### Calculated effective hole mass and volume per atom for crystals that contain aluminium

For 15 crystals that contain aluminium, we calculated the effective hole mass and volume per atom with PBEsol in VASP, and the results are gathered in the table below.

```
crystal	hole mass (mₑ)	volume per atom (Å³)
K2LaAlTe4 (C2/m)	0.284	33.920
Al2In2Sb3As (Fmm2)	0.080	30.102
Al3GaBiSb3 (Pmm2)	0.091	29.763
AlGaAg2Se2S2 (P-4)	0.386	22.423
AlGaInP3 (Pmm2)	0.242	21.879
Al2Ga5As4P3 (R3m)	0.173	21.629
Al7InP8 (R3m)	0.393	21.041
Al2Ga3InP6 (Cm)	0.315	21.032
Al4GaP5 (I-4)	0.319	20.401
TiAl2Ru (F-43m)	0.618	14.155
Sc2AlN3 (Cm)	0.421	12.206
V3Al3N8 (Pm)	2.655	12.026
Al2Ga9InN12 (Cm)	0.451	11.507
YAlN2 (Pmmn)	0.420	11.455
Y2Al3In3N8 (R-3m)	0.731	11.409
```

The largest volume per atom in the table belongs to K2LaAlTe4 (33.920 Å³). The smallest volume per atom belongs to Y2Al3In3N8 (11.409 Å³). Crystals with a larger effective hole mass mostly have a smaller volume per atom, although this is a tendency rather than a strict rule.

Compare TiAl2Ru with YAlN2. Although the effective hole mass of TiAl2Ru (0.618 mₑ) is larger than that of YAlN2 (0.420 mₑ), the volume per atom of TiAl2Ru (14.155 Å³) is larger than that of YAlN2 (11.455 Å³). For the 5 crystals that contain nitrogen, the mean volume per atom comes to 11.721 Å³. The remaining crystals average 23.634 Å³.